Values of longitudinal speed of sound, Young's modulus and Debye temperature in crystals that contain yttrium

Below are calculated longitudinal speed of sound, Young's modulus and Debye temperature for 6 crystals that contain yttrium. The values come from MACE-MPA-0 calculations run in MACE. No calculation is involved in the mean atomic mass. It is fixed by the formula. Not all of these crystals are necessarily accessible in practice. Some have so far only been computed.

```
crystal       structure  longitudinal speed of sound (km/s)  Young's modulus (GPa)  elastic Debye temperature (K)  mean atomic mass (u)
YPdSn      half-Heusler                                 3.6                     49                         184.72                 104.7
LaYRu4As4          C2/m                                 4.9                    145                         324.07                  93.2
LaLu2YO6         Pmn2_1                                 5.5                    180                         408.03                  67.4
Y3Sc2AlN6            Cm                                 7.6                    222                         587.26                  39.0
YSc4InN6             Pm                                 8.1                    310                         704.32                  39.0
YScO3               R-3                                 7.3                    180                         549.06                  36.4
```

There is no exception: the order by Debye temperature matches the order by longitudinal speed of sound entry for entry. In the table, YPdSn has the lowest Debye temperature, 184.72 K, and YSc4InN6 the highest, 704.32 K.